For 11 crystals of space group P2_1/m, we collect here the band gaps as calculated with PBEsol using ABINIT. The mean atomic mass is included for reference. It follows from the formula and is not an outcome of the calculations.

| crystal | band gap (eV) | mean atomic mass (u) |
|---|---|---|
| Li2H4BrClO2 | 4.988 | 17 |
| KClO3 | 5.427 | 25 |
| BaSO3 | 4.270 | 43 |
| TaVO5 | 1.581 | 45 |
| PbSO3 | 3.250 | 57 |
| SrSnO2 | 1.718 | 60 |
| LuYO3 | 4.126 | 62 |
| LaLuO3 | 3.790 | 72 |
| PtIrSi2 | 0.000 | 111 |
| SnPbTeSe | 0.000 | 133 |
| PtTeSe | 0.000 | 134 |

Splitting the table helps here: the 8 crystals that contain oxygen average 3.644 eV in band gap, the remaining ones 0.000 eV. The band gap and the mean atomic mass tend to run counter to each other, with a larger band gap generally accompanied by a lower mean atomic mass. Still, there are departures from the trend, such as LuYO3 and TaVO5. Here LuYO3 has the larger band gap, at 4.126 eV against 1.581 eV, while its mean atomic mass is higher, at 62 u against 45 u. LaLuO3 and SrSnO2 also go against the tendency. With 3.790 eV, LaLuO3 has the larger band gap of the two (SrSnO2: 1.718 eV), but its mean atomic mass of 72 u is higher than the 60 u found for SrSnO2.